Calculated band gap, electron affinity, ionisation energy and surface energy for films that contain phosphorus

All values in the table come from PBEsol calculations in Quantum ESPRESSO, and they cover the band gap, electron affinity, ionisation energy and surface energy of 8 films that contain phosphorus.

\begin{tabular}{lrrrrrr}
\hline
crystal & crystal structure & film & band gap (eV) & electron affinity (eV) & ionisation energy (eV) & surface energy (J/m²) \\
\hline
Al2AsP(100) & Pmn2\_1 & 5.9 Å & 0.3 & 5.20 & 5.472 & 0.950 \\
Al3Ga2As3P2(11-20) & R3m & 5.9 Å & 0.3 & 5.11 & 5.367 & 0.874 \\
Ga3In2As4P(100) & I-4m2 & 6.1 Å & 0.2 & 4.75 & 4.919 & 0.692 \\
AlGa2AsP2(11-20) & P3m1 & 9.8 Å & 0.8 & 4.53 & 5.306 & 0.846 \\
Ga6As5P(010) & Cm & 17.9 Å & 0.8 & 4.13 & 4.927 & 0.709 \\
AlGa2Sb2P(11-20) & P3m1 & 4.2 Å & 1.4 & 3.81 & 5.213 & 0.471 \\
Al2PN(11-20) & R3m & 3.4 Å & 2.6 & 3.28 & 5.927 & 0.544 \\
Li3AgPCl(11-20) & R3m & 7.1 Å & 1.8 & 2.66 & 4.444 & 0.347 \\
\hline
\end{tabular}

Of all the crystals here, Al2AsP(100) has the highest surface energy (0.950 J/m²) and Li3AgPCl(11-20) the lowest (0.347 J/m²). Where the electron affinity is larger, the surface energy tends to be higher too. Ga3In2As4P(100) doesn't follow this. Its electron affinity is larger than that of AlGa2AsP2(11-20) (4.75 eV against 4.53 eV), yet its surface energy, 0.692 J/m², is lower than the 0.846 J/m² of AlGa2AsP2(11-20).